### Maximum atomic spin moment and maximum gap near the Fermi level for a set of point defects in crystals that contain fluorine

The table below gives calculated values of the maximum atomic spin moment and maximum gap near the Fermi level for 8 point defects in crystals that contain fluorine. All calculations used LDA as implemented in GPAW 26.7.0. The crystal structures used here had previously been relaxed with PBE.

| crystal | crystal structure | defect | max. spin moment of an atom (μB) | max. gap near the Fermi level (eV) |
|---|---|---|---|---|
| KNaTiF6 | F-43m | Ba-doped, cell of 36 atoms | 0.21 | 4.90 |
| AlTlF4 | I4/mcm | Ge-doped, cell of 24 atoms | 0.29 | 2.40 |
| Na2LiF3 | P-3m1 | Li vacancy, cell of 23 atoms | 0.11 | 6.34 |
| LiF | rock salt | Li vacancy, cell of 31 atoms | 0.06 | 8.61 |
| MgF2 | rutile | Ag-doped, +1.5% biaxial strain in the (001) plane, cell of 24 atoms | 0.58 | 3.90 |
| LiPF6 | R-3 | Sn-doped, +3% biaxial strain in the (0001) plane, cell of 32 atoms | 0.06 | 5.97 |
| CaZnF4 | I4_1/a | Zn vacancy, cell of 23 atoms | 0.14 | 5.48 |
| AlF3 | ReO3 type | F vacancy, cell of 31 atoms | 0.10 | 4.93 |

Crystals with a larger maximum atomic spin moment tend to have a smaller maximum gap near the Fermi level. For the Li vacancy in Na2LiF3 and Sn-doped LiPF6, the trend does not hold: the maximum atomic spin moment is 0.11 μB for the Li vacancy in Na2LiF3 and 0.06 μB for Sn-doped LiPF6, whereas the maximum gap near the Fermi level is 6.34 eV and 5.97 eV, respectively, so the maximum gap near the Fermi level of the Li vacancy in Na2LiF3 is larger.